### Table of cadmium-doped crystals that contain selenium with their change in volume per atom and distance to the site's neighbours

For 9 cadmium-doped crystals that contain selenium, the table gives change in volume per atom and distance to the site's neighbours. Everything in it was computed with PBE+D3(BJ) in GPAW.

| crystal | crystal structure | defect | change in volume (%) | mean distance to neighbours (Å) |
|---|---|---|---|---|
| Ga3InSe2S2 | P3m1 | Cd-doped, cell of 32 atoms | 0.645 | 2.5323 |
| Al4SeS3 | P3m1 | Cd-doped, cell of 32 atoms | 0.098 | 2.5384 |
| Ga4Se3S | P3m1 | Cd-doped, cell of 32 atoms | -0.081 | 2.5808 |
| GaSe | P6_3/mmc | Cd-doped, cell of 32 atoms | -0.102 | 2.5875 |
| GaInSe2 | P-6m2 | Cd-doped, cell of 32 atoms | 0.023 | 2.6066 |
| GaIn3Se2S2 | P3m1 | Cd-doped, −3% biaxial strain in the (0001) plane, cell of 32 atoms | -1.188 | 2.6280 |
| Ga2TeSe | R3m | Cd-doped, cell of 28 atoms | -0.323 | 2.6525 |
| Ga3Te2Se | C2/m | Cd-doped, cell of 36 atoms | -0.119 | 2.7138 |
| Ga3InTeSe3 | P3m1 | Cd-doped, cell of 32 atoms | -1.157 | 2.7533 |

At the top end for change in volume per atom is Cd-doped Ga3InSe2S2 with 0.645 %. At the bottom is Cd-doped GaIn3Se2S2 with -1.188 %. Going up in distance to the site's neighbours, the change in volume per atom mostly goes down: a larger distance to the site's neighbours tends to come with a smaller change in volume per atom. Cd-doped Ga3Te2Se and Cd-doped GaIn3Se2S2 go against it. The distance to the site's neighbours of Cd-doped Ga3Te2Se is larger than that of Cd-doped GaIn3Se2S2 (2.7138 Å and 2.6280 Å), but the change in volume per atom of Cd-doped Ga3Te2Se is larger: -0.119 % compared with -1.188 %.